Band gap, formation energy and density of states near the Fermi level for a set of crystals that contain barium

We calculate the band gap, formation energy and density of states near the Fermi level of 18 crystals that contain barium with PBE, using VASP, and collect the values in the table below. The mean atomic mass is given by the formula and is not a calculated result.

```
crystal                    band gap (eV)  mean atomic mass (u)  formation energy (eV/atom)  DOS within 0.2 eV of the Fermi level (states/eV per atom)
K2Ba3Sr3 (R3m)                     0.000                 94.13                       0.101                                                       1.41
Ba3Cu2As4 (C2/m)                   0.000                 93.20                      -0.715                                                       0.56
BaSrPd4P4 (C2/m)                   0.000                 77.45                      -0.783                                                       0.40
Ba2AlAs (Amm2)                     0.000                 94.14                      -0.631                                                       0.55
BaSrHfTaO6 (F-43m)                 0.000                 68.04                      -3.120                                                       0.21
BaCu2GeO4 (P-3m1)                  0.000                 50.13                      -1.001                                                       0.65
BaCd (CsCl type)                   0.000                124.87                      -0.340                                                       0.76
Ba2CuS3 (P-6)                      0.000                 72.40                      -1.099                                                       0.67
BaMnPbBi (Imm2)                    0.000                152.11                      -0.230                                                       0.64
BaCaAu2Si2 (Pmm2)                  0.000                104.59                      -0.584                                                       0.58
Ba3CaP2O (P4/mmm)                  0.000                 75.72                      -1.265                                                       0.22
Ba2CuTe3 (P-6)                     0.000                120.17                      -0.820                                                       0.94
BaSrTi2S6 (P4/mmm)                 0.000                 51.30                      -1.560                                                       0.25
BaSnN3 (cubic perovskite)          0.000                 59.61                       0.633                                                       1.20
Ba2Ir2N3F3 (Fmm2)                  0.000                 75.81                      -1.293                                                       0.39
BaNiSbF (P4/nmm)                   0.000                 84.20                      -1.786                                                       0.48
BaNb2PbO6 (Fm-3m)                  0.000                 62.63                      -2.451                                                       0.33
BaLaAl2Ge2 (Pmm2)                  0.000                 79.24                      -0.548                                                       0.41
```

On the whole, the formation energy rises with the density of states near the Fermi level, with some exceptions. Ba2CuS3 and BaLaAl2Ge2 go against this tendency: Ba2CuS3 has the higher density of states near the Fermi level (0.67 states/eV per atom against 0.41 states/eV per atom), yet its formation energy is lower (-1.099 eV/atom against -0.548 eV/atom). BaCu2GeO4 and Ba2AlAs form a further exception: BaCu2GeO4 has the higher density of states near the Fermi level (0.65 states/eV per atom against 0.55 states/eV per atom), yet its formation energy of -1.001 eV/atom is lower than the -0.631 eV/atom of Ba2AlAs. BaSnN3 has the highest formation energy in the table, 0.633 eV/atom, and BaSrHfTaO6 has the lowest, -3.120 eV/atom. Of the crystals in the table, 4 contain oxygen. Their mean formation energy is -1.959 eV/atom, that of the others -0.690 eV/atom.